# Computed electron affinity, minimum direct gap and ionisation energy of films that contain tin

In this experiment 14 films that contain tin were calculated with HSE06@PBE in GPAW 26.7.0, and their electron affinity, minimum direct gap and ionisation energy are set out below. Before these calculations, all structures were relaxed with PBE.

```
crystal	crystal structure	film	electron affinity (eV)	minimum direct gap (eV)	ionisation energy (eV)
SnSe2(001)	Fd-3m	11.1 Å	5.279	0.89	6.166
GeSn2Te2Se(010)	P2_1/m	6.5 Å	3.899	1.14	4.845
GeSnSe2(11-20)	R3m	8.2 Å	3.778	1.40	5.128
Mg2SiSnN4(100)	I-4	4.7 Å	3.511	1.75	5.201
CdSnO3(100)	C2/m	17.4 Å	6.073	2.07	8.139
Si2Ge3Sn(100)	I-4m2	4.1 Å, H-capped	3.000	2.09	5.089
HfSnS4(110)	Imma	5.2 Å	4.558	2.20	6.680
SnS2(110)	I-42d	13.0 Å	4.837	2.51	7.351
BaAg2SnSe4(001)	I222	4.3 Å	3.788	2.57	6.288
GeSnO4(001)	I4_1/a	5.5 Å	6.354	2.84	9.140
Cd2SnF6(100)	I4/mmm	7.9 Å	3.962	3.27	6.505
SnSiO4(110)	I4_1/amd	7.0 Å	5.898	3.33	9.228
SnO2(100)	rutile	4.8 Å	6.166	3.35	9.384
Cs2SnCl6(100)	Fm-3m	11.4 Å	4.187	3.98	8.169
```

Cs2SnCl6(100) shows the largest minimum direct gap in the table (3.98 eV), SnSe2(001) the smallest (0.89 eV). Sorting the table by ionisation energy shows the minimum direct gap increasing for the most part. The tendency fails for CdSnO3(100) relative to BaAg2SnSe4(001): the ionisation energy is higher for CdSnO3(100) (8.139 eV, as against 6.288 eV), whereas the minimum direct gap is smaller (2.07 eV, as against 2.57 eV). For CdSnO3(100) and Cs2SnCl6(100) the ionisation energy is nearly equal (8.139 eV, 8.169 eV), while the minimum direct gap differs markedly (2.07 eV, 3.98 eV).